Ionisation energy, band gap and electron affinity across films with (100) faces

Take 10 films with (100) faces. Their ionisation energy, band gap and electron affinity were worked out with PBEsol in VASP, and that is what the table shows.

```
crystal,crystal structure,film,ionisation energy (eV),band gap (eV),electron affinity (eV)
Sr2CN2Cl2(100),C2/m,14.3 Å,4.7,3.532,1.1
CsRbSe(100),P4/nmm,8.6 Å,3.3,1.489,1.8
SiO2(100),rutile,4.2 Å,8.9,4.650,4.3
PbClF(100),P4/nmm,10.2 Å,6.4,3.453,2.9
SiSn(100),Ama2,"6.3 Å, H-capped",4.8,1.287,3.5
Ga3In2SbAs4(100),I-4m2,4.2 Å,4.6,0.592,4.0
LiSbBr2F2(100),Pmn2_1,7.8 Å,6.7,3.103,3.6
SiGe(100),I-4m2,"7.8 Å, H-capped",4.5,1.030,3.5
Cd3TeSeS(100),Imm2,8.7 Å,5.4,1.176,4.2
La2Zn2SbPO2(100),–,"8 Å, P at the surface",2.8,0.605,2.2
```

Looking across the table, a larger band gap tends to come with a higher ionisation energy. An exception is Sr2CN2Cl2(100): its band gap is larger than that of LiSbBr2F2(100) (3.532 eV against 3.103 eV), yet its ionisation energy is lower (4.7 eV against 6.7 eV). If you run down the column, SiO2(100) has the highest ionisation energy at 8.9 eV, and La2Zn2SbPO2(100) has the lowest at 2.8 eV.